Calculated density, lattice parameter a and formation energy for 7 crystals with the rock-salt structure follow. Method: PET-OMAD-S+D3(BJ), program: UPET 0.3.1. Mean atomic mass follows directly from composition and needs no calculation.

| crystal | density (g/cm³) | a (Å) | mean atomic mass (u) | formation energy (eV/atom) |
|---|---|---|---|---|
| LiBr | 3.861 | 5.3064 | 43 | −1.80 |
| BeS | 2.897 | 4.5495 | 21 | −0.73 |
| MgSe | 4.423 | 5.3726 | 52 | −1.30 |
| BaTe | 5.502 | 6.8385 | 132 | −1.75 |
| AgCl | 6.156 | 5.3674 | 72 | −0.43 |
| NaBr | 3.485 | 5.8101 | 51 | −1.80 |
| GaN | 7.528 | 4.1960 | 42 | −0.30 |

Mean atomic mass and lattice parameter a tend to rise together: where mean atomic mass is higher, lattice parameter a is usually larger. AgCl and NaBr go against this tendency. AgCl has the higher mean atomic mass (72 u against 51 u), yet its lattice parameter a is smaller: 5.3674 Å against 5.8101 Å. Of all entries, BaTe shows the largest lattice parameter a (6.8385 Å) and GaN the smallest (4.1960 Å).